## Calculated effective electron mass, mean nearest-neighbour distance, formation energy and band gap of crystals of space group R-3 that contain oxygen

This table covers 7 crystals of space group R-3 that contain oxygen. The columns give effective electron mass, mean nearest-neighbour distance, formation energy and band gap, calculated with r2SCAN in VASP 6.6.1.

<table>
<tr><th>crystal</th><th>electron mass (mₑ)</th><th>mean nearest-neighbour distance (Å)</th><th>formation energy (eV/atom)</th><th>band gap (eV)</th></tr>
<tr><td>Ba3WO6</td><td>1.040</td><td>2.152</td><td>-2.91</td><td>3.4</td></tr>
<tr><td>In6WO12</td><td>0.267</td><td>2.024</td><td>-1.96</td><td>2.7</td></tr>
<tr><td>YSc2AlO6</td><td>1.820</td><td>1.995</td><td>-3.62</td><td>4.9</td></tr>
<tr><td>RbSn2Sb3O12</td><td>0.388</td><td>1.952</td><td>-1.54</td><td>2.4</td></tr>
<tr><td>NbCuO3</td><td>2.501</td><td>1.949</td><td>-2.12</td><td>1.3</td></tr>
<tr><td>AgPO3</td><td>0.421</td><td>1.834</td><td>-1.53</td><td>1.6</td></tr>
<tr><td>CaMgC2O6</td><td>1.844</td><td>1.478</td><td>-2.36</td><td>5.8</td></tr>
</table>

Crystals with a higher formation energy mostly have a smaller band gap. RbSn2Sb3O12 and NbCuO3 break the trend. The formation energy is higher for RbSn2Sb3O12 (-1.54 eV/atom) than for NbCuO3 (-2.12 eV/atom). The band gap is larger for RbSn2Sb3O12 (2.4 eV) than for NbCuO3 (1.3 eV).